**Elastic constant C12 and Poisson's ratio of crystals of space group P3m1**

The elastic constant C12 and Poisson's ratio of 8 crystals of space group P3m1 are tabulated below. I obtained them from calculations with r2SCAN, carried out in the unnamed code.

| crystal | C12 (GPa) | Poisson's ratio |
|---|---|---|
| HfNbN | 143.0 | 0.2699 |
| GaBSb2 | 39.5 | 0.2259 |
| GaAlAs2 | 48.0 | 0.2465 |
| GaAlSb2 | 34.9 | 0.2472 |
| Ta2VMoC2 | 158.7 | 0.2807 |
| GaAlP2 | 57.5 | 0.2506 |
| Al2CuAg | 86.4 | 0.3609 |
| AlGaIn4N6 | 109.8 | 0.3131 |

- Of all entries, Al2CuAg shows the highest Poisson's ratio (0.3609), while GaBSb2 shows the lowest Poisson's ratio (0.2259).
- Crystals with a higher elastic constant C12 tend to have a higher Poisson's ratio as well, though not in every case.
- An example against the trend: HfNbN has a higher elastic constant C12 than Al2CuAg, 143.0 GPa compared with 86.4 GPa, and still a lower Poisson's ratio, 0.2699 compared with 0.3609.
- Going down the group in GaAlP2 0.2506, GaAlAs2 0.2465, GaAlSb2 0.2472, the Poisson's ratio shows no steady trend.